Gap between filled and empty levels, maximum shift of a host atom, defect formation energy and outward shift of the neighbours of tellurium vacancies

For 9 tellurium vacancies, the gap between filled and empty levels, maximum shift of a host atom, defect formation energy and outward shift of the neighbours were calculated with PBEsol using GPAW, and the results are collected in the table.

```
crystal      crystal structure                                                                   defect  gap between filled and empty levels (eV)  max. shift of a host atom (Å)  defect formation energy (eV)  mean outward shift of neighbours (Å)
Ge3SnTe4                    Cm                               Te vacancy (site 1 of 3), cell of 23 atoms                                     0.000                          3.099                         1.870                                −0.594
Cd2TeSe                  P-4m2      Te vacancy, +2% biaxial strain in the (001) plane, cell of 31 atoms                                     0.971                          0.864                         2.504                                −0.131
GeTe                        Cm  Te vacancy, −1.6% biaxial strain in the (10-10) plane, cell of 31 atoms                                     0.137                          0.630                         1.951                                −0.142
Ge3TeSeS                  P3m1                                             Te vacancy, cell of 23 atoms                                     0.330                          0.544                         1.917                                −0.153
Bi4Te5Se                     –                        Te vacancy (site 1 of 3), sheet, cell of 19 atoms                                     0.548                          0.349                         1.446                                −0.090
SrBi2Te4                     –                        Te vacancy (3-fold site), sheet, cell of 27 atoms                                     0.616                          0.324                         1.700                                −0.096
Bi2Sb2Te5Se                  –                        Te vacancy (site 3 of 5), sheet, cell of 19 atoms                                     0.000                          0.308                         1.806                                −0.144
BiSbTe2Se                    –                        Te vacancy (site 3 of 4), sheet, cell of 19 atoms                                     0.338                          0.265                         1.407                                −0.098
MnBi2Te4                     –                       Te vacancy (next to 3 Bi), sheet, cell of 27 atoms                                     0.085                          0.168                         1.224                                −0.135
```

The outward shift of the neighbours and the gap between filled and empty levels mostly rose together: crystals with a larger outward shift of the neighbours generally showed a larger gap between filled and empty levels. Against this tendency, the Te vacancy in Bi4Te5Se had a larger outward shift of the neighbours than the Te vacancy in Cd2TeSe (−0.090 Å against −0.131 Å) but a gap between filled and empty levels that was smaller (0.548 eV against 0.971 eV). Defects carried no charge in these calculations. Their energies were referenced to the pure elements, which served as the source and sink of the exchanged atoms.